## Calculated maximum gap near the Fermi level and maximum atomic spin moment of point defects in crystals that contain nitrogen

The maximum gap near the Fermi level and maximum atomic spin moment of 13 point defects in crystals that contain nitrogen are given below. These values come from calculations with r2SCAN+rVV10 in VASP. Before these calculations, all structures had been relaxed with PBE.

| crystal | crystal structure | defect | max. gap near the Fermi level (eV) | max. spin moment of an atom (μB) |
|---|---|---|---|---|
| Si3N4 | I-43d | In-doped, cell of 28 atoms | 4.1 | 0.09 |
| SiGe5N8 | I-4 | 10% Ga | 2.3 | 0.08 |
| AlN | wurtzite | Pb-doped, −1.5% biaxial strain in the (0001) plane, cell of 36 atoms | 2.2 | 0.22 |
| ScInN2 | R-3m | In vacancy, +2% biaxial strain in the (0001) plane, cell of 27 atoms | 2.1 | 0.26 |
| Si5GeN8 | Pm | Bi-doped, cell of 42 atoms | 1.8 | 0.20 |
| MgSiN2 | Pna2_1 | N vacancy (site 1 of 2), cell of 31 atoms | 1.7 | 0.15 |
| AlGaB4N6 | P3m1 | 6.25% Si | 1.6 | 0.09 |
| Si2GeN4 | Cc | Bi-doped, cell of 28 atoms | 1.5 | 0.19 |
| TaNO | P2_1/c | Mo-doped, cell of 24 atoms | 1.2 | 0.78 |
| Ge3N4 | P31c | N interstitial, cell of 29 atoms | 1.2 | 0.36 |
| YScInN3 | Imm2 | Ge-doped, cell of 30 atoms | 0.8 | 0.26 |
| Sr2NCl | R-3m | In-doped, cell of 28 atoms | 0.7 | 0.22 |
| AlIn3N4 | Pm | In vacancy (site 2 of 3), cell of 31 atoms | 0.3 | 0.52 |

- Of all the crystals, In-doped Si3N4 has the largest maximum gap near the Fermi level, with 4.1 eV. At the other end stands the In vacancy in AlIn3N4, with 0.3 eV.
- There is a general trend between the maximum atomic spin moment and the maximum gap near the Fermi level. It is not strict, but a larger maximum atomic spin moment mostly means a smaller maximum gap near the Fermi level.
- An example against the trend is Pb-doped AlN compared with AlGaB4N6 with 6.25% Si. With 0.22 μB against 0.09 μB, Pb-doped AlN has the larger maximum atomic spin moment. Its maximum gap near the Fermi level, however, is larger: 2.2 eV against 1.6 eV.
- Some crystals here contain silicon, namely 5 of them. Their maximum gap near the Fermi level averages 2.3 eV. The rest average 1.3 eV.